### Surface energy and mean nearest-neighbour distance computed for a set of films that contain sulfur

Each of the 15 films that contain sulfur in the table was calculated with PET-MAD-S 1.6 in UPET, and the table gives the resulting surface energy and mean nearest-neighbour distance.

```
crystal            crystal structure    film  surface energy (J/m²)  mean nearest-neighbour distance (Å)
PbS(110)                   rock salt  16.7 Å                   0.34                               2.7797
Cs2HfS3(010)                  P2_1/m   3.9 Å                   0.16                               2.7352
Y4CdAs4S(11-20)                  R3m   4.5 Å                   0.22                               2.7281
Mg3HgTe3S(11-20)                P3m1   6.7 Å                   0.31                               2.6242
Hg2SeS(10-10)                 P6_3mc   3.8 Å                   0.18                               2.5017
CdS(110)                 zinc blende  10.4 Å                   0.46                               2.4942
TiTaS2(100)                     Imm2   8.2 Å                   1.48                               2.4539
BaCu2S2(100)                  I4/mmm   7.7 Å                   0.76                               2.4287
Zn3Cd2SeS4(11-20)                R3m   5.9 Å                   0.48                               2.3518
PbS2(100)                     I4/mcm   6.1 Å                   0.37                               2.3500
Zn4CdSeS4(11-20)                 R3m   5.8 Å                   0.50                               2.3091
ZnCuS2(11-20)                   P3m1   3.8 Å                   0.46                               2.1911
Li3PS4(100)                    I-42m  13.9 Å                   0.53                               2.1668
SiS2(110)                      I-42d   7.8 Å                   0.66                               2.0657
AlCu2BS4(100)                    I-4  10.1 Å                   1.15                               2.0322
```

Among these crystals, TiTaS2(100) has the highest surface energy, 1.48 J/m², and Cs2HfS3(010) has the lowest, 0.16 J/m². Crystals with a larger mean nearest-neighbour distance tend to have a lower surface energy, though not in every case. A departure from this pattern is seen for TiTaS2(100) and ZnCuS2(11-20). Their mean nearest-neighbour distances are 2.4539 Å and 2.1911 Å, so TiTaS2(100) has the larger mean nearest-neighbour distance, but the surface energies are 1.48 J/m² and 0.46 J/m², so the surface energy of TiTaS2(100) is higher. Here, too, the tendency does not hold. For PbS(110), the mean nearest-neighbour distance is larger than for Hg2SeS(10-10) (2.7797 Å and 2.5017 Å), whereas the surface energy is higher (0.34 J/m² and 0.18 J/m²). Averaged over the 3 crystals that contain copper, the surface energy is 0.79 J/m², while the remaining crystals average 0.47 J/m².